## Table of densities of states near the Fermi level: crystals that contain titanium

The densities of states near the Fermi level below were calculated for 7 crystals that contain titanium with HSE06, using the unnamed code. Structures were relaxed beforehand with r2SCAN. Unlike the other columns, mean atomic mass is taken from the formula rather than calculated.

```
crystal         DOS within 0.2 eV of the Fermi level (states/eV per atom)  mean atomic mass (u)
TiSi2 (Fddd)                                                         0.29                  34.7
Ti2N (rutile)                                                        0.36                  36.6
TiNb3N4 (Pmm2)                                                       0.32                  47.8
Ti5V (P-62m)                                                         0.99                  48.4
Ti5Nb (P-62m)                                                        0.95                  55.4
Ti3Sn (Pmmn)                                                         0.78                  65.6
Ti5Ta (P-62m)                                                        0.95                  70.0
```

Density of states near the Fermi level ranges from 0.29 states/eV per atom for TiSi2 to 0.99 states/eV per atom for Ti5V. The mean atomic mass is mostly higher where the density of states near the Fermi level is higher. Against this tendency, the density of states near the Fermi level of Ti5V exceeds that of Ti3Sn (0.99 states/eV per atom against 0.78 states/eV per atom), while its mean atomic mass is lower: 48.4 u against 65.6 u.